# Crystals of space group Cmmm that contain fluorine and their lattice parameter b and shear modulus

For 10 crystals of space group Cmmm that contain fluorine, we calculated the lattice parameter b and shear modulus with PET-OMat-S as implemented in UPET.

| crystal | b (Å) | shear modulus (GPa) |
|---|---|---|
| MnNiF4 | 6.8921 | 34.4 |
| MgCdF4 | 7.0890 | 30.2 |
| MgFeF4 | 6.7709 | 38.3 |
| FeNiF4 | 6.7756 | 37.2 |
| CaCoF4 | 7.1497 | 28.8 |
| CoNiF4 | 6.7011 | 40.3 |
| NaCoF4 | 7.2215 | 24.5 |
| CdCoF4 | 7.1046 | 27.0 |
| LiFeF4 | 6.8730 | 20.1 |
| ZnCoF4 | 6.7688 | 34.0 |

The shear modulus mostly decreases as the lattice parameter b increases, so a larger lattice parameter b usually means a lower shear modulus. The tendency does not hold for CaCoF4 and LiFeF4. Although CaCoF4 has a larger lattice parameter b, 7.1497 Å compared with 6.8730 Å, its shear modulus of 28.8 GPa is higher than the 20.1 GPa of LiFeF4. A further exception is found for FeNiF4 relative to ZnCoF4. Its lattice parameter b of 6.7756 Å is larger than the value of 6.7688 Å for ZnCoF4. Its shear modulus, however, is higher, at 37.2 GPa compared with 34.0 GPa. A similar lattice parameter b does not guarantee a similar shear modulus. MnNiF4 and LiFeF4 have a lattice parameter b of 6.8921 Å and 6.8730 Å but a shear modulus of 34.4 GPa and 20.1 GPa. The 3 crystals that contain nickel have a mean shear modulus of 37.3 GPa, compared with 29.0 GPa for the others.